**Lattice parameter a, band gap, density and formation energy for a set of crystals of space group Pmm2 that contain sulfur**

Each of the 13 crystals of space group Pmm2 that contain sulfur in the table was calculated with PBEsol using the unnamed code, and the columns give their lattice parameter a, band gap, density and formation energy.

\begin{tabular}{lrrrr}
\hline
crystal & a (Å) & band gap (eV) & density (g/cm³) & formation energy (eV/atom) \\
\hline
Sr2NbInS6 & 4.5749 & 0.3 & 3.8 & -1.228 \\
Mg3Cd3SeS5 & 3.7801 & 0.6 & 4.7 & -0.978 \\
MgCdSeS & 4.1632 & 1.6 & 4.1 & -0.955 \\
MgZn5S6 & 3.8173 & 2.2 & 3.8 & -0.922 \\
Zn4SeS3 & 3.8358 & 1.7 & 4.5 & -0.784 \\
Cd4SeS3 & 4.1628 & 0.8 & 5.1 & -0.622 \\
Zn6Te2SeS3 & 4.0032 & 1.1 & 5.1 & -0.613 \\
Zn4Te3S & 4.1721 & 0.9 & 5.5 & -0.473 \\
InCuSeS & 3.9910 & 0.0 & 5.4 & -0.455 \\
SnPbTeS & 4.3105 & 0.0 & 6.9 & -0.350 \\
HgPb3Te3S & 4.4901 & 0.3 & 8.2 & -0.293 \\
ZnHg3Te3S & 4.4081 & 0.0 & 7.4 & -0.211 \\
Hg4SeS3 & 4.1978 & 0.0 & 7.7 & -0.199 \\
\hline
\end{tabular}

The series Zn4SeS3 1.7 eV, Cd4SeS3 0.8 eV, Hg4SeS3 0.0 eV replaces a single element by the next one down its group, and each step lowers the band gap. If the crystals are compared in pairs, the one with the larger band gap mostly has the lower density. Zn6Te2SeS3 and Sr2NbInS6 show that the rule can fail. The band gap is larger for Zn6Te2SeS3 (1.1 eV) than for Sr2NbInS6 (0.3 eV), whereas the density is higher for Zn6Te2SeS3 (5.1 g/cm³) than for Sr2NbInS6 (3.8 g/cm³).